Calculated work function and density of states near the Fermi level for films with (111) faces

Calculations with PBEsol in PySCF were carried out for 12 films with (111) faces, and the resulting work function and density of states near the Fermi level are collected in the table.

```
crystal     crystal structure                     film  work function (eV)  DOS within 0.2 eV of the Fermi level (states/eV per atom)
Au(111)                     –  13 Å, Au at the surface               5.109                                                       0.26
Cd3Pd(111)                  –   7 Å, Cd at the surface               4.401                                                       0.43
Pd(111)                   fcc                   17.9 Å               5.287                                                       2.14
Ir(111)                   fcc                   11.1 Å               2.189                                                       1.13
W(111)                      –    7 Å, W at the surface               4.386                                                       0.90
Pt(111)                     –  14 Å, Pt at the surface               5.926                                                       1.86
Mo(111)                   bcc                    5.4 Å               4.159                                                       1.25
Al3Rh(111)         Cu3Au type                    4.4 Å               4.976                                                       0.35
LaB6(111)               Pm-3m                   11.9 Å               4.181                                                       0.11
Cu(111)                   fcc                   12.4 Å               5.079                                                       0.31
AuPt2(111)                  –  14 Å, Au at the surface               5.519                                                       1.22
GdPt3(111)         Cu3Au type                   11.8 Å               4.342                                                       0.90
```

In terms of work function, Pt(111) comes out on top with 5.926 eV, and Ir(111) at the bottom with 2.189 eV. No consistent tendency linking work function to density of states near the Fermi level can be made out from these data.